**Crystals that contain nitrogen, with calculated Fermi velocity, density and volume per atom**

This table holds calculated Fermi velocity, density and volume per atom for 9 crystals that contain nitrogen. The method was LDA, and the program SIESTA.

```
crystal          mean Fermi velocity (×10⁵ m/s)  density (g/cm³)  volume per atom (Å³)
W2N (R-3m)                                4.169             18.0                  11.8
Hf2NO (R-3m)                              7.655             14.4                  11.2
TaNbCN (R3m)                              7.908             11.6                  10.7
ZrHfCN (R3m)                              8.683             10.3                  11.9
ScHfN2 (R-3m)                             8.973              9.5                  11.0
MoN (rock salt)                           6.225              9.3                   9.8
MoN (WC type)                             6.427              9.3                   9.8
ZrMoN2 (P-6m2)                            2.715              8.4                  10.6
Ca2N (R-3m)                               4.700              2.4                  21.9
```

The values of the density and of the volume per atom appear unrelated in this table. Density depends on two quantities only, the mean atomic mass and the volume per atom. Their ratio, in u/Å³, times 1.6605 gives g/cm³.